Calculations with PBE in VASP supplied the density, formation energy and volume per atom shown below for 8 crystals of space group P1. The column of mean atomic mass is fixed by the formula of each crystal and is not a computed result.

| crystal | density (g/cm³) | formation energy (eV/atom) | volume per atom (Å³) | mean atomic mass (u) |
|---|---|---|---|---|
| NaLi7B4O10 | 2.12 | -2.262 | 9.78 | 12 |
| Si2Ge3SnN8 | 5.17 | -0.205 | 11.58 | 36 |
| LuGaAg2O4 | 7.70 | -1.762 | 14.14 | 66 |
| SiGe3C2S2O2 | 3.46 | -0.348 | 17.58 | 37 |
| Pd4As3PBr4 | 5.92 | -0.192 | 23.41 | 83 |
| In4TeSeS4 | 5.21 | -0.426 | 25.29 | 79 |
| Al2In2As3P | 4.38 | -0.361 | 25.57 | 67 |
| Cs4Ga3BSe12 | 4.09 | -0.745 | 34.53 | 85 |

Of the crystals listed, Cs4Ga3BSe12 has the largest volume per atom, at 34.53 Å³, and NaLi7B4O10 the smallest, at 9.78 Å³. As a rule, though not without exceptions, the crystals whose volume per atom is larger also have the higher mean atomic mass.

The tendency does not hold for Al2In2As3P and Pd4As3PBr4. With a volume per atom of 25.57 Å³, Al2In2As3P exceeds Pd4As3PBr4 (23.41 Å³), while its mean atomic mass of 67 u is lower than the 83 u of Pd4As3PBr4. Among the entries, 3 crystals contain oxygen. Their mean volume per atom is 13.83 Å³, while that of the others is 24.08 Å³.

As a rule, PBE gives slightly larger volumes than those measured, and hence slightly lower densities.